### Calculated formation energy and mean nearest-neighbour distance of crystals that contain phosphorus

We calculated the formation energy and mean nearest-neighbour distance of 10 crystals that contain phosphorus with PBE, using VASP, and collected the results in the table. Mean atomic masses were taken from the formulas, not from the calculations.

| crystal | structure | formation energy (eV/atom) | mean nearest-neighbour distance (Å) | mean atomic mass (u) |
|---|---|---|---|---|
| Al3InAs3P | Pmm2 | -0.44 | 2.45 | 56 |
| Cs4Sb3AsP2 | Cm | -0.40 | 3.01 | 103 |
| TaNb3As3P | P1 | -0.73 | 2.59 | 89 |
| AlIn2AsP2 | Cm | -0.33 | 2.48 | 66 |
| B4P3N | Pm-3m | 0.90 | 2.09 | 19 |
| Al3GaIn4As2P6 | Pm | -0.35 | 2.46 | 59 |
| AlSb3P4 | Pmm2 | 0.02 | 2.54 | 65 |
| Y3ZnTlAsP3 | R3m | -0.81 | 2.65 | 78 |
| AsPO5 | Cc | -1.45 | 1.59 | 27 |
| Al3InP4 | R3m | -0.51 | 2.40 | 40 |

Start with the extremes: the mean nearest-neighbour distance is largest for Cs4Sb3AsP2, at 3.01 Å, and smallest for AsPO5, at 1.59 Å. Compare the mean nearest-neighbour distance and mean atomic mass columns: a larger mean nearest-neighbour distance tends to go with a higher mean atomic mass. AsPO5 and B4P3N break the rule: B4P3N has a larger mean nearest-neighbour distance (2.09 Å against 1.59 Å) and still a lower mean atomic mass (19 u against 27 u).